# Crystals of space group R3 that contain oxygen: computed elastic constant C11 and mean nearest-neighbour distance

Listed here are the elastic constant C11 and mean nearest-neighbour distance of 14 crystals of space group R3 that contain oxygen. All values were obtained from PET-OMat-S calculations run in UPET.

\begin{tabular}{lrr}
\hline
crystal & C11 (GPa) & mean nearest-neighbour distance (Å) \\
\hline
V3CrO6 & 302.9 & 2.0190 \\
LaRuBi2O6 & 133.0 & 2.1695 \\
LaFe2BiO6 & 247.1 & 2.0830 \\
Cr2BiAsO6 & 224.2 & 1.9925 \\
NaFeAs2O6 & 135.6 & 1.8757 \\
HfCd2GeO6 & 324.4 & 2.0078 \\
Mn3SO6 & 264.4 & 1.8328 \\
HfTi2MnO6 & 274.6 & 2.0313 \\
Hf2MnZnO6 & 273.5 & 2.0575 \\
LaSc2FeO6 & 256.3 & 2.0973 \\
TiFe2BiO6 & 238.9 & 2.0031 \\
NiCuSn2O6 & 149.3 & 2.0653 \\
Ti2MnPbO6 & 238.0 & 1.9737 \\
Fe2RuBiO6 & 238.7 & 2.0307 \\
\hline
\end{tabular}

- In terms of mean nearest-neighbour distance, LaRuBi2O6 comes out on top with 2.1695 Å, and Mn3SO6 at the bottom with 1.8328 Å.
- When mean nearest-neighbour distance is compared with elastic constant C11, no clear pattern is found for these crystals.
- HfCd2GeO6 and TiFe2BiO6 have almost the same mean nearest-neighbour distance (2.0078 Å and 2.0031 Å), but clearly differ in elastic constant C11 (324.4 GPa and 238.9 GPa).